A table of ionisation energy and band gap for single layers

The values in the following table, the ionisation energy and band gap of 13 single layers, were obtained from r2SCAN calculations in VASP. The calculations use crystal structures that had already been relaxed with another method, PBE.

| crystal | ionisation energy (eV) | band gap (eV) |
|---|---|---|
| CaSnO2 | 4.02 | 2.230 |
| ZnO | 4.42 | 1.133 |
| CaMgH4O4 | 5.02 | 4.212 |
| BiSb3Te6 | 5.29 | 0.937 |
| Ge2Sb2S5 | 5.65 | 0.809 |
| Sb2S3 | 5.65 | 1.400 |
| Bi2Te3 | 5.68 | 1.250 |
| NiPS3 | 5.76 | 0.833 |
| NbReWS6 | 5.92 | 1.389 |
| SiP | 6.09 | 2.211 |
| PtS2 | 6.64 | 1.981 |
| PbIF | 6.88 | 2.731 |
| Zr2SnS6 | 6.99 | 1.035 |

The band gap ranges from 0.809 eV for Ge2Sb2S5 up to 4.212 eV for CaMgH4O4. Sorting the crystals by ionisation energy leaves their band gap without any recognisable pattern. Averaged over the 3 crystals that contain oxygen, the band gap comes to 2.525 eV. For the remaining crystals the mean is 1.458 eV. For PbIF and Zr2SnS6, the ionisation energies nearly agree at 6.88 eV and 6.99 eV, while the band gaps, 2.731 eV and 1.035 eV, are clearly apart.